Calculated density and volume per atom for crystals that contain rhodium

Using tblite at the GFN1-xTB level, we computed the density and volume per atom of 10 crystals that contain rhodium. The table collects these results. Unlike the other values, the mean atomic mass needs no calculation beyond the formula.

```
crystal	structure	density (g/cm³)	mean atomic mass (u)	volume per atom (Å³)
Rh7W	Fm-3m	13.0	113	14.4
Rh7Sn	Fm-3m	12.5	105	14.0
RhRu7	Amm2	11.9	101	14.1
RhRu7	P-6m2	11.9	101	14.1
RhRu9	P-6m2	11.9	101	14.1
RhRu11	Pmm2	11.9	101	14.1
RhRu11	Amm2	11.9	101	14.1
TiRh7	Fm-3m	11.3	96	14.2
AlRh7	Fm-3m	11.5	93	13.5
Co3RhSi4	R3	6.7	49	12.2
```

The density is highest for Rh7W, at 13.0 g/cm³, and lowest for Co3RhSi4, at 6.7 g/cm³. Compare the density with the mean atomic mass: where one is higher, the other is usually higher too.

AlRh7 and TiRh7 go against this. The density is higher for AlRh7 (11.5 g/cm³) than for TiRh7 (11.3 g/cm³), whereas the mean atomic mass of AlRh7, 93 u, is lower than that of TiRh7, 96 u. To get the density, divide the mean atomic mass by the volume per atom. If the mass is in u and the volume in Å³, a factor of 1.6605 converts the result to g/cm³.